Reading a table of crystals of space group Pna2_1: lattice parameter c and formation energy

For this exercise we take 11 crystals of space group Pna2_1 and tabulate their lattice parameter c and formation energy. Every value was calculated with PBE, using the unnamed plane-wave code.

```
crystal  c (Å)  formation energy (eV/atom)
TiZnO3   7.673                       -2.31
SnSO     5.336                       -0.72
MgGeSb2  7.386                       -0.07
GaInN2   5.507                       -0.15
MgGeAs2  6.806                       -0.27
MgGeN2   5.227                       -0.55
MgGeP2   6.525                       -0.33
ZnSnN2   5.536                        0.07
LiInSe2  6.926                       -0.88
SiO2     5.084                       -2.78
InCuO2   6.469                       -0.90
```

The lattice parameter c does not follow the formation energy in any obvious way here. If we group together the 4 crystals that contain oxygen, their formation energies average -1.68 eV/atom. The other crystals average -0.31 eV/atom.